# Data brief: minimum direct gaps of crystals that contain arsenic

For 19 crystals that contain arsenic, the minimum direct gaps were calculated with PBE0 using the unnamed plane-wave code. The results are tabulated below. All structures were taken from prior relaxations with PBEsol. Mean atomic masses were taken from the chemical formulas, not from the calculations.

```
crystal     structure  minimum direct gap (eV)  mean atomic mass (u)
In2SbAs           R3m                      0.3                   107
AlIn6As7        I-4m2                      1.3                    89
In2AsP             Pm                      1.5                    84
AlGaIn4As6       P3m1                      1.2                    84
GaInAs2         P-4m2                      1.3                    84
GaInAs2           R3m                      1.0                    84
GaInAs2          P3m1                      1.1                    84
Ga3As2P          P3m1                      2.3                    65
Al2SbAs           R3m                      2.0                    63
Ga2AsP             Pm                      2.6                    61
Al6Sb3As2P       P3m1                      1.8                    59
Al3SbAs2         P3m1                      2.2                    59
Ga5AsP4           R3m                      2.9                    55
Al5GaAs6         Pmm2                      2.7                    55
Ga7AsP6            Cm                      3.2                    53
MgSiAs2         I-42d                      2.4                    51
Al2AsP             Pm                      2.7                    40
ScAsO4            I-4                      7.2                    31
AsH4F          P6_3mc                      6.7                    16
```

ScAsO4 had the largest minimum direct gap, at 7.2 eV, and In2SbAs the smallest, at 0.3 eV. Where the minimum direct gap was larger, the mean atomic mass was usually lower. AlIn6As7 (minimum direct gap 1.3 eV, mean atomic mass 89 u) and GaInAs2 (R3m) (minimum direct gap 1.0 eV, mean atomic mass 84 u) did not fit: the crystal with the larger minimum direct gap had the higher mean atomic mass. The 7 crystals that contain indium had a mean minimum direct gap of 1.1 eV. The others had a mean of 3.2 eV. Down one group of the periodic table, the minimum direct gap fell steadily: Al2AsP 2.7 eV, Ga2AsP 2.6 eV, In2AsP 1.5 eV.